## Table of maximum atomic spin moments: crystals of space group Im-3

For this sheet I ran r2SCAN calculations in VASP on 11 crystals of space group Im-3. The table gives the resulting maximum atomic spin moments. Before these calculations, I relaxed the crystal structures with PBE+U. I obtained the mean atomic mass from the formula of each crystal, not from the calculations.

```
crystal      mean atomic mass (u)  max. spin moment of an atom (μB)
LiCr4Ni3O12                    29                              2.45
NaMn3Fe4O12                    30                              3.88
CaCr4Ni3O12                    31                              2.58
CaMn3Ge4O12                    34                              4.55
Zn3Cr4CdO12                    35                              2.26
SrMn3Ge4O12                    37                              4.56
Ti4Ni3PbO12                    38                              1.66
SrCo3Rh4O12                    43                              1.82
CaNi3Sn4O12                    44                              1.68
YV4Au3O12                      54                              1.72
CaNi3Pt4O12                    59                              1.63
```

The maximum atomic spin moment and the mean atomic mass tend to move in opposite directions: where the maximum atomic spin moment is larger, the mean atomic mass is mostly lower. One counterexample is SrMn3Ge4O12 compared with LiCr4Ni3O12. Its maximum atomic spin moment is larger (4.56 μB versus 2.45 μB), while its mean atomic mass is higher (37 u versus 29 u). The mean maximum atomic spin moment is 4.33 μB among the 3 crystals that contain manganese and 1.98 μB among the others. The maximum atomic spin moment is largest for SrMn3Ge4O12, with 4.56 μB, and smallest for CaNi3Pt4O12, with 1.63 μB.